### Crystals of three elements: calculated mean nearest-neighbour distance, minimum optical phonon frequency, density and maximum zone-centre phonon frequency without LO shift

Table 1 lists the mean nearest-neighbour distance, minimum optical phonon frequency, density and maximum zone-centre phonon frequency without LO shift of 12 crystals of three elements. I calculated all values with PET-OMat-S+D3(BJ) in UPET.

| crystal | mean nearest-neighbour distance (Å) | min. optical phonon at Γ (cm⁻¹) | density (g/cm³) | max. phonon at Γ, no LO shift (cm⁻¹) |
|---|---|---|---|---|
| MgMn2O8 (P-3m1) | 1.644 | −61.4 | 2.8 | 1013.0 |
| Hf2P2S (P-3m1) | 2.558 | 45.4 | 8.5 | 333.5 |
| Sn5Se7S3 (Cm) | 2.664 | 35.7 | 5.5 | 295.6 |
| GaCuO2 (R-3m) | 1.894 | 124.0 | 6.2 | 695.3 |
| Hf2Se3S (C2/m) | 2.610 | 46.4 | 7.3 | 294.1 |
| TiNiSn (half-Heusler) | 2.542 | 230.2 | 7.4 | 259.8 |
| TaVO4 (R-3m) | 2.080 | 79.1 | 8.2 | 679.0 |
| Ga2InN3 (C222) | 1.999 | 119.6 | 6.4 | 641.4 |
| NbVO5 (Pm) | 1.846 | −398.3 | 4.2 | 822.7 |
| GaInSe2 (P-6m2) | 2.560 | 19.1 | 5.3 | 285.7 |
| Mg8Te7Se (Pmm2) | 2.724 | 24.3 | 3.8 | 295.1 |
| ZrHfSe4 (I-4m2) | 2.640 | 37.2 | 6.4 | 206.6 |

As a rule, though not without exception, a crystal with a higher minimum optical phonon frequency also has a higher density here. This does not hold for GaCuO2 and Hf2P2S. Although GaCuO2 has the higher minimum optical phonon frequency (124.0 cm⁻¹ against 45.4 cm⁻¹), its density (6.2 g/cm³) is lower than that of Hf2P2S (8.5 g/cm³).

I find a mean density of 7.4 g/cm³ for the 3 crystals that contain hafnium, and of 5.5 g/cm³ for the rest. The calculated density is lowest for MgMn2O8, with 2.8 g/cm³, and highest for Hf2P2S, with 8.5 g/cm³. When reading the phonon frequencies in the table, a negative sign should be taken to mean an imaginary frequency. I take such a result to indicate that the structure is not stable as given.